Calculations with PBE in CP2K gave the densities of states near the Fermi level of 15 crystals that contain scandium shown in the table. Crystal structures were relaxed with PBEsol before these calculations. Unlike the other columns, mean atomic mass does not come from the calculations but from the formula.

| crystal | structure | mean atomic mass (u) | DOS within 0.2 eV of the Fermi level (states/eV per atom) |
|---|---|---|---|
| ScPd3 | Cu3Au type | 91 | 0.67 |
| Sc4CN3 | Pm-3m | 29 | 0.24 |
| ScS | rock salt | 39 | 0.51 |
| Na2ScBiSb | P4/nmm | 84 | 0.77 |
| Sc4Te | P-42_1c | 61 | 0.95 |
| Sc6ZnInC2 | P4/mmm | 47 | 0.77 |
| ScNb2 | P6_3/mmc | 77 | 1.14 |
| ScTaGe2S6 | Fm-3m | 56 | 0.33 |
| La2Sc2SiSn | I4mm | 86 | 1.35 |
| ScTe | NiAs type | 86 | 0.77 |
| Sc2PdSO3 | P-6m2 | 39 | 0.48 |
| ScGa3B3 | R3m | 41 | 0.35 |
| ScAl3 | Cu3Au type | 31 | 0.32 |
| ScHfSi | P6_3/mmc | 84 | 0.95 |
| ScIn3B3 | R3m | 60 | 0.40 |

- The largest value of density of states near the Fermi level belongs to La2Sc2SiSn (1.35 states/eV per atom), the smallest to Sc4CN3 (0.24 states/eV per atom).
- In most cases, the higher the density of states near the Fermi level, the higher the mean atomic mass.
- The tendency does not hold for ScNb2 compared with ScPd3. Although ScNb2 has the higher density of states near the Fermi level (1.14 states/eV per atom, against 0.67 states/eV per atom for ScPd3), its mean atomic mass of 77 u is lower than the 91 u of ScPd3.
- The tendency also fails for ScS relative to ScTaGe2S6. With density of states near the Fermi level values of 0.51 states/eV per atom and 0.33 states/eV per atom, ScS has the higher density of states near the Fermi level, whereas its mean atomic mass of 39 u is lower than the value of 56 u for ScTaGe2S6.